The table lists the mean nearest-neighbour distance, ionisation energy and electron affinity of 11 films with (11-20) faces, calculated with PBEsol in Quantum ESPRESSO.

| crystal | crystal structure | film | mean nearest-neighbour distance (Å) | ionisation energy (eV) | electron affinity (eV) |
|---|---|---|---|---|---|
| SrBi2O6(11-20) | P-31m | 8.4 Å | 2.11 | 6.946 | 6.215 |
| GaInS3(11-20) | R3c | 9.5 Å | 2.32 | 6.476 | 5.384 |
| ZnGeN2(11-20) | R3m | 4.8 Å | 1.82 | 5.689 | 5.120 |
| CdHg2S3(11-20) | P3m1 | 8.3 Å | 2.47 | 5.665 | 4.719 |
| InN(11-20) | wurtzite | 7.1 Å | 2.09 | 5.426 | 4.898 |
| Cd5Te4S(11-20) | R3m | 6.8 Å | 2.69 | 5.358 | 3.882 |
| Al2PN(11-20) | P3m1 | 6.9 Å | 1.96 | 5.317 | 3.808 |
| AlAgO2(11-20) | P6_3/mmc | 4.3 Å | 1.87 | 5.286 | 3.747 |
| In3AsPN(11-20) | P3m1 | 6.0 Å | 2.34 | 5.001 | 4.509 |
| Si2GeC(11-20) | P3m1 | 6.8 Å | 1.99 | 4.489 | 4.401 |
| BaHfO2(11-20) | R3m | 5.5 Å | 2.07 | 2.266 | 2.212 |

The largest mean nearest-neighbour distance belongs to Cd5Te4S(11-20), at 2.69 Å, and the smallest mean nearest-neighbour distance to ZnGeN2(11-20), at 1.82 Å. Across this table, mean nearest-neighbour distance and electron affinity vary without a clear connection. The mean nearest-neighbour distance of InN(11-20), 2.09 Å, is close to that of BaHfO2(11-20), 2.07 Å. The electron affinity is not: 4.898 eV for InN(11-20), 2.212 eV for BaHfO2(11-20).